This table gives calculated maximum gap near the Fermi level, change in volume per atom and distance to the site's neighbours for 6 point defects in crystals that contain indium. The method is PBEsol, and the program is Quantum ESPRESSO 7.5.

| crystal | crystal structure | defect | max. gap near the Fermi level (eV) | change in volume (%) | mean distance to neighbours (Å) |
|---|---|---|---|---|---|
| AlInO3 | P6_3/mmc | F-doped, cell of 30 atoms | 2.02 | 2.1 | 1.963 |
| ScInCu2O4 | P2/m | Cd-doped, cell of 32 atoms | 1.66 | 0.4 | 2.294 |
| Sc3InN4 | P2/c | 16.7% Ca | 1.21 | 3.1 | 2.341 |
| Al2GaInP4 | P3m1 | 6.25% Si | 0.95 | 0.7 | 2.423 |
| ZnIn2Se4 | I-4 | 25% Cd, +0.75% biaxial strain in the (001) plane | 0.91 | -1.6 | 2.622 |
| AlGaInAs3 | P3m1 | Cd-doped, cell of 24 atoms | 0.26 | 1.2 | 2.601 |

Of all entries, F-doped AlInO3 shows the largest maximum gap near the Fermi level and Cd-doped AlGaInAs3 the smallest maximum gap near the Fermi level. As a rule, though not without exceptions, a larger maximum gap near the Fermi level goes with a smaller distance to the site's neighbours in this table. The tendency does not hold for ZnIn2Se4 with 25% Cd and Cd-doped AlGaInAs3. The maximum gap near the Fermi level of ZnIn2Se4 with 25% Cd is larger (0.91 eV against 0.26 eV), but its distance to the site's neighbours is larger (2.622 Å against 2.601 Å).